### Crystals of space group Fm-3m that contain nitrogen compared by band gap, formation energy and lattice parameter a

We use VASP to calculate, with r2SCAN, the band gap, formation energy and lattice parameter a of 9 crystals of space group Fm-3m that contain nitrogen. The table collects the results.

| crystal | band gap (eV) | formation energy (eV/atom) | a (Å) |
|---|---|---|---|
| Sr6BiPN2 | 0.70 | −1.026 | 10.2959 |
| Ba6AsPN2 | 0.23 | −0.908 | 10.7897 |
| Ca6PbBiN2 | 0.00 | −1.072 | 9.8015 |
| Ca6AuSiN2 | 0.00 | −0.826 | 9.6160 |
| Sr6BiAsN2 | 0.68 | −1.079 | 10.3302 |
| Ca6SiGeN2 | 0.00 | −0.813 | 9.5958 |
| Sr6BiSbN2 | 0.56 | −1.114 | 10.4244 |
| Ca6Sb2AsN | 0.97 | −1.211 | 10.3023 |
| Ca6SiSnN2 | 0.00 | −0.851 | 9.6910 |

Crystals with a higher formation energy mostly have a smaller band gap. The tendency fails for Sr6BiPN2 against Sr6BiSbN2: the formation energy of Sr6BiPN2 is higher (−1.026 eV/atom versus −1.114 eV/atom), and still its band gap is larger (0.70 eV versus 0.56 eV).

Going down the group in Sr6BiPN2 0.70 eV, Sr6BiAsN2 0.68 eV, Sr6BiSbN2 0.56 eV, the band gap decreases every time. If we take the 3 crystals that contain silicon, their band gap averages 0.00 eV. The rest average 0.52 eV. Compare Ca6PbBiN2 and Sr6BiAsN2. Their formation energy nearly matches (−1.072 eV/atom, −1.079 eV/atom), while the band gap clearly differs (0.00 eV, 0.68 eV). Keep in mind that calculations like these do not reveal whether the crystals can all be made. Some of them exist only on paper.